Here, 11 point defects in crystals that contain carbon are listed with their distance to the site's neighbours and maximum gap near the Fermi level. Each value was computed with PBE in GPAW.

```
crystal   crystal structure                                                                defect  mean distance to neighbours (Å)  max. gap near the Fermi level (eV)
Si3SnC4                 R3m                                            Ge-doped, cell of 32 atoms                           1.9758                               0.697
NaLiC2                   C2                                            Sr-doped, cell of 24 atoms                           3.0238                               2.792
SiC                wurtzite  As-doped, +1.5% biaxial strain in the (0001) plane, cell of 36 atoms                           2.2420                               1.801
Si7SnC8                  Cm                                                              7.14% Bi                           2.2097                               1.271
LiC                    Immm                     12.5% Mg, −1.5% biaxial strain in the (100) plane                           2.1691                               3.062
AlAuC2N4               C2/m                                                               16.7% B                           1.3428                               2.207
Ga2CS                  P3m1                      5.56% Cd, +2% biaxial strain in the (0001) plane                           2.2894                               0.650
Si4SnC5               I-4m2                                            Bi-doped, cell of 50 atoms                           2.2001                               1.137
SiPbC2                  R3m    Sb-doped, −1% biaxial strain in the (0001) plane, cell of 28 atoms                           2.1289                               0.571
CaBe2CS                P3m1   P-doped, +1.2% biaxial strain in the (0001) plane, cell of 30 atoms                           2.1902                               1.161
Si2GeC3                P3m1                                                              6.25% Al                           1.9969                               1.943
```

There is no obvious pattern linking the maximum gap near the Fermi level to the distance to the site's neighbours in these data.